Results for films with (11-20) faces: electron affinity and surface energy

Listed below are the electron affinity and surface energy of 8 films with (11-20) faces. The numbers come from calculations with PBEsol+D3 as the method and SIESTA 5.4.2 as the code.

| crystal | crystal structure | film | electron affinity (eV) | surface energy (J/m²) |
|---|---|---|---|---|
| CdO(11-20) | wurtzite | 5.4 Å | 4.9 | 1.21 |
| InN(11-20) | wurtzite | 9.0 Å | 4.9 | 1.64 |
| MgGeN2(11-20) | P3m1 | 6.4 Å | 3.9 | 1.55 |
| CdS(11-20) | wurtzite | 6.2 Å | 3.7 | 0.66 |
| GaInSb2(11-20) | P3m1 | 9.1 Å | 3.7 | 0.55 |
| Zn3Te2Se(11-20) | P3m1 | 6.4 Å | 3.7 | 0.55 |
| MgZnSe2(11-20) | R3m | 8.2 Å | 3.5 | 0.67 |
| CdTe(11-20) | wurtzite | 4.6 Å | 2.9 | 0.39 |

Crystals with a higher surface energy tend to have a larger electron affinity as well. The surface energy of MgZnSe2(11-20) is higher than that of GaInSb2(11-20), 0.67 J/m² compared with 0.55 J/m², and still its electron affinity is smaller: 3.5 eV for MgZnSe2(11-20), 3.7 eV for GaInSb2(11-20).